Table: band gaps for crystals of three elements

For 14 crystals of three elements I calculated the band gaps with PBE0, using VASP 6.6.1, and the following table sets out the results. Before these calculations, the structures had been relaxed with another method, namely r2SCAN. I have included the mean atomic mass, but it was not calculated in the same sense as the other columns. It comes from the formula alone.

```
crystal               mean atomic mass (u)  band gap (eV)
NiCO3 (R-3c)                          23.7          5.552
Al6WO12 (R-3)                         28.3          5.316
MgZrO3 (P4mm)                         32.7          4.437
Al2AsP (P3m1)                         40.0          3.127
ZrSnO4 (I4_1/a)                       45.7          5.742
Rb3Cr2Cl9 (P6_3/mmc)                  48.5          4.559
ScIn3O6 (R3)                          48.5          4.406
W3MoO12 (I4mm)                        52.5          2.134
Na3VSe4 (I-43m)                       54.5          2.187
VAg3O4 (C2/c)                         54.8          2.757
GaIn2N3 (I4/mmm)                      56.9          1.869
NaInSe2 (I-42d)                       73.9          3.054
RbMgBi (P4/nmm)                      106.3          1.518
Tl4PbTe3 (I4/mcm)                    175.9          1.071
```

As a rough rule, the larger the band gap, the lower the mean atomic mass, with some exceptions. Compare NaInSe2 and W3MoO12. The band gap is 3.054 eV for NaInSe2 and 2.134 eV for W3MoO12, the mean atomic mass 73.9 u and 52.5 u. Here the crystal with the larger band gap has the higher mean atomic mass, contrary to the trend.

Here is another case that does not fit. Compared with Al2AsP, Rb3Cr2Cl9 has the larger band gap, 4.559 eV against 3.127 eV, and still its mean atomic mass is higher: 48.5 u as opposed to 40.0 u. Among the 7 crystals that contain oxygen, the band gap averages 4.335 eV. Among the others it averages 2.484 eV. Of the crystals in the table, ZrSnO4 has the largest band gap (5.742 eV) and Tl4PbTe3 the smallest (1.071 eV).